Results for crystals that contain sodium: volume per atom and band gap

The table below lists volume per atom and band gap for 8 crystals that contain sodium, all calculated with r2SCAN+D3(BJ) in VASP 6.6.1.

\begin{tabular}{lrr}
\hline
crystal & volume per atom (Å³) & band gap (eV) \\
\hline
KNaF2 (R-3m) & 14.9 & 7.115 \\
RbNaF2 (R-3m) & 16.4 & 6.681 \\
CsNaF2 (R-3m) & 18.6 & 6.186 \\
Na4BrCl3 (Pm-3m) & 22.5 & 5.803 \\
K3NaTe2O6 (P-3) & 17.7 & 3.930 \\
NaLiC2 (Imm2) & 14.7 & 3.762 \\
NaGe2 (CdI2 type) & 22.8 & 0.000 \\
Na2LiSbO4 (P-6m2) & 12.5 & 0.000 \\
\hline
\end{tabular}

Going down the group in the series KNaF2 7.115 eV, RbNaF2 6.681 eV, CsNaF2 6.186 eV, the band gap falls at every step. Knowing the volume per atom of a crystal here tells you little about its band gap. For band gap, the mean is 6.661 eV across the 3 crystals that contain fluorine and 2.699 eV across the others.